## Computed Fermi velocity, density of states near the Fermi level, elastic constant C11 and Young's modulus across crystals of space group P4/mmm

Here we look at 13 crystals of space group P4/mmm. Their Fermi velocity, density of states near the Fermi level, elastic constant C11 and Young's modulus were calculated in VASP 6.6.1 with PBE, and the table below shows the results.

```
crystal  mean Fermi velocity (×10⁵ m/s)  DOS within 0.2 eV of the Fermi level (states/eV per atom)  C11 (GPa)  Young's modulus (GPa)
La2ZnAu                            3.34                                                       0.94         79                  56.15
LaAu3                              6.49                                                       0.44        100                  35.37
ZrRuSi2                            4.94                                                       0.55        189                  82.13
AuPt                               4.82                                                       0.81        261                  93.11
FePd                               4.63                                                       0.69        308                 198.08
NiRuSi2                            4.59                                                       0.37        320                 190.34
HfGeN2                             7.00                                                       0.35        325                 214.92
HfSiN2                             7.32                                                       0.40        344                 177.45
CuRu3                              3.78                                                       1.30        431                 313.34
ScBN2                              4.57                                                       0.17        432                 304.98
HfVCN                              4.18                                                       0.66        437                 424.87
TaCrC2                             3.39                                                       0.50        533                 448.60
TiWC2                              6.93                                                       0.38        594                 532.32
```

Crystals with a higher Young's modulus tend to have a higher elastic constant C11 as well. Contrary to this tendency, FePd has a higher Young's modulus than HfSiN2 (198.08 GPa against 177.45 GPa), while its elastic constant C11 is lower (308 GPa against 344 GPa).